**Calculated density of states near the Fermi level, Fermi velocity and density of crystals that contain carbon**

For 12 crystals that contain carbon, the density of states near the Fermi level, Fermi velocity and density were calculated with rSCAN using GPAW 26.7.0. The results are given in the table. The mean atomic mass is not a calculated result but follows directly from the chemical formula.

```
crystal,DOS within 0.2 eV of the Fermi level (states/eV per atom),mean atomic mass (u),mean Fermi velocity (×10⁵ m/s),density (g/cm³)
ScC (rock salt),0.67,28,6.0,3.713
VC (rock salt),0.54,31,4.9,5.859
InC (rock salt),0.50,63,8.0,7.724
TaVC2 (R-3m),0.40,64,5.0,10.546
GeC (rock salt),0.39,42,7.1,6.935
SnC (rock salt),0.37,65,6.6,8.165
NbC (rock salt),0.35,52,8.5,7.818
TaC (rock salt),0.30,96,10.0,14.470
CrC (WC type),0.30,32,3.8,6.514
HfTaC2 (R-3m),0.26,96,7.9,13.594
SiC (WC type),0.26,20,11.4,3.713
HfC2 (P6/mmm),0.26,68,9.4,11.662
```

Crystals with a higher mean atomic mass tend to have a higher density, although not without exception. One deviation concerns InC and NbC: with 63 u against 52 u, InC has the higher mean atomic mass, yet its density, 7.724 g/cm³, is lower than the 7.818 g/cm³ of NbC. Density is obtained as the mean atomic mass over the volume per atom. For masses in u and volumes in Å³, the quotient is multiplied by 1.6605 to convert to g/cm³. Along VC 5.859 g/cm³, NbC 7.818 g/cm³, TaC 14.470 g/cm³, where only one element changes, going down its group, the density increases monotonically.